Calculated mean nearest-neighbour distance and density for crystals of three elements

The numbers below are calculated, not measured. They give mean nearest-neighbour distance and density for 11 crystals of three elements, from PBEsol runs in VASP. The mean atomic mass is not a result of the runs. It comes from the formula.

| crystal | mean atomic mass (u) | mean nearest-neighbour distance (Å) | density (g/cm³) |
|---|---|---|---|
| InAg2Sn (P3m1) | 112 | 2.942 | 8.88 |
| Y2Se2S (P-6m2) | 74 | 2.738 | 4.22 |
| SmRu3Si2 (P6/mmm) | 85 | 2.541 | 8.82 |
| AlIn3P4 (I-43m) | 62 | 2.537 | 5.36 |
| NaNbS3 (Amm2) | 42 | 2.418 | 3.19 |
| Si5Ge6Pb (Pmm2) | 65 | 2.418 | 4.80 |
| NiPdSe4 (P2/m) | 80 | 2.407 | 7.32 |
| Ag2GeS3 (Imm2) | 64 | 2.317 | 4.94 |
| BSi2As (I-42d) | 35 | 2.112 | 3.65 |
| Y3AlN4 (P-43m) | 44 | 2.076 | 4.61 |
| GaIn5N6 (P31m) | 61 | 2.067 | 6.84 |

The largest mean nearest-neighbour distance in the table belongs to InAg2Sn (2.942 Å). The smallest belongs to GaIn5N6 (2.067 Å). Mean atomic mass and mean nearest-neighbour distance tend to go together. Where the mean atomic mass is higher, the mean nearest-neighbour distance is usually larger too. It doesn't hold for every pair. NiPdSe4 has a mean atomic mass of 80 u and AlIn3P4 one of 62 u. Still, the mean nearest-neighbour distance of NiPdSe4 (2.407 Å) is smaller than that of AlIn3P4 (2.537 Å).